# Calculated density of states near the Fermi level and outward shift of the neighbours of point defects in crystals that contain aluminium

For 13 point defects in crystals that contain aluminium we calculated the density of states near the Fermi level and outward shift of the neighbours with LDA, using VASP 6.6.1, and collected the results in the table below.

```
crystal      crystal structure                                                      defect  DOS within 0.4 eV of the Fermi level (states/eV per atom)  mean outward shift of neighbours (Å)
Al5BP2N4                  P3m1                  Al vacancy (site 3 of 5), cell of 35 atoms                                                       0.10                                −0.152
Al3InC3                  P-6m2                  Al vacancy (4-fold site), cell of 27 atoms                                                       0.23                                 0.839
NbAlN2                    R-3m                                 N vacancy, cell of 27 atoms                                                       0.25                                 0.048
AlRe2B2                   Cmmm                                Al vacancy, cell of 24 atoms                                                       0.31                                −0.013
Mg17Al6Tl6                  C2  Tl vacancy (next to 1 Al, 9 Mg and 2 Tl), cell of 28 atoms                                                       0.37                                −0.139
Ta2NbAl9                  C2/m                  Al vacancy (site 2 of 4), cell of 23 atoms                                                       0.37                                −0.052
MgAl2                    P-3m1                                Mg vacancy, cell of 26 atoms                                                       0.39                                −0.038
Al5Ni2Cu2Pt               P3m1  Al vacancy (next to 6 Al, 1 Cu and 4 Ni), cell of 29 atoms                                                       0.39                                −0.096
TiTaAl6                   Cmmm                  Al vacancy (site 3 of 3), cell of 31 atoms                                                       0.43                                −0.019
Al2CoCu                 P4/mmm                         Co-on-Al antisite, cell of 32 atoms                                                       0.53                                −0.026
Hf2Al3Au                  R-3m                         Hf-on-Al antisite, cell of 24 atoms                                                       0.64                                 0.061
AlCo2Pb2                 P-3m1                                Co vacancy, cell of 29 atoms                                                       0.84                                 0.013
AlRu3                    Fm-3m        Ru vacancy (next to 4 Al and 4 Ru), cell of 31 atoms                                                       1.15                                −0.204
```

We see no clear connection between the outward shift of the neighbours and the density of states near the Fermi level of these crystals. Of the crystals listed, the Al vacancy in Al3InC3 has the largest outward shift of the neighbours (0.839 Å) and the Ru vacancy in AlRu3 the smallest (−0.204 Å).